# Distance to the site's neighbours, change in volume per atom and maximum gap near the Fermi level across point defects in crystals that contain selenium

Table entries give the distance to the site's neighbours, change in volume per atom and maximum gap near the Fermi level for 14 point defects in crystals that contain selenium. These values come from PBEsol calculations carried out in Quantum ESPRESSO.

| crystal | crystal structure | defect | mean distance to neighbours (Å) | change in volume (%) | max. gap near the Fermi level (eV) |
|---|---|---|---|---|---|
| Mg2Zn2Se3S | P3m1 | N-doped, cell of 32 atoms | 2.0091 | −3.30 | 1.80 |
| VTl3Se4 | I-43m | 6.25% P | 2.2491 | −1.44 | 1.15 |
| ZnAlAsSe | R3m | P-doped, cell of 28 atoms | 2.3061 | −0.93 | 1.44 |
| Cd5Se2S3 | I-4m2 | 20% Ag | 2.4982 | −2.30 | 0.37 |
| Cd3Se2S | P3m1 | Li-doped, cell of 36 atoms | 2.4985 | −1.37 | 0.59 |
| Al2CdSe4 | spinel | 12.5% As | 2.5397 | 0.29 | 0.71 |
| RbKSe3 | P1 | Sb-doped, cell of 30 atoms | 2.5638 | 4.05 | 0.77 |
| Zn3HgSe2S2 | Pmm2 | Te-doped, cell of 32 atoms | 2.5896 | 2.46 | 0.59 |
| Zn3SeS2 | R3m | 25% Cl | 2.6051 | 5.47 | 0.38 |
| MgZnSe2 | P3m1 | 5.56% Sb | 2.6939 | 1.33 | 0.68 |
| Cd6SeS5 | Cm | Te-doped, cell of 24 atoms | 2.7593 | 2.79 | 0.78 |
| Cd3Te2Se | I-4m2 | 11.1% Cl | 2.8167 | 0.70 | 0.42 |
| MgPbSeS | R3m | 25% Cl | 2.9293 | −0.92 | 0.22 |
| Cd2SeS | P-4m2 | I-doped, +3% biaxial strain in the (001) plane, cell of 32 atoms | 3.0059 | 3.08 | 0.59 |

The change in volume per atom ranges from −3.30 % for N-doped Mg2Zn2Se3S to 5.47 % for Zn3SeS2 with 25% Cl. The change in volume per atom and the distance to the site's neighbours tend to increase together. The tendency does not hold for Sb-doped RbKSe3 and MgPbSeS with 25% Cl. Of the two, Sb-doped RbKSe3 has the larger change in volume per atom, at 4.05 % compared with −0.92 %. Its distance to the site's neighbours, however, is smaller: 2.5638 Å compared with 2.9293 Å. P-doped ZnAlAsSe and MgPbSeS with 25% Cl have nearly the same change in volume per atom, at −0.93 % and −0.92 %. Their distances to the site's neighbours, however, differ clearly: 2.3061 Å and 2.9293 Å.